This table collects calculated values for 7 films that contain vanadium. The properties shown are band gap, ionisation energy and electron affinity, and every value comes from PBE calculations in CP2K. The atomic positions and cell shapes come from an earlier relaxation with PBEsol.

```
crystal       crystal structure    film  band gap (eV)  ionisation energy (eV)  electron affinity (eV)
BiVO4(001)               I4_1/a   5.8 Å           2.64                    7.29                     4.6
V2Cd2O7(110)               C2/m  16.3 Å           2.55                    7.13                     4.6
TaVCdO6(010)                 Cm   7.4 Å           2.41                    6.82                     4.4
V2O5(010)                  Pmmn  17.5 Å           1.06                    6.61                     5.6
Na3VO4(100)               I-42m   7.5 Å           1.95                    5.45                     3.5
VSbTe4(100)              Pmn2_1   3.6 Å           0.61                    4.93                     4.3
Ca2VN3(001)                C2/c  17.2 Å           1.58                    4.53                     3.0
```

There is a tendency in the table: where the ionisation energy is higher, the band gap is usually larger as well. It is a tendency, not a strict law, so some crystals may not follow it. We can see an exception when we compare V2O5(010) with Na3VO4(100). V2O5(010) has the higher ionisation energy (6.61 eV against 5.45 eV), and yet its band gap of 1.06 eV is smaller than the 1.95 eV of Na3VO4(100). Among these crystals, the band gap is largest for BiVO4(001), where it reaches 2.64 eV. It is smallest for VSbTe4(100), at 0.61 eV.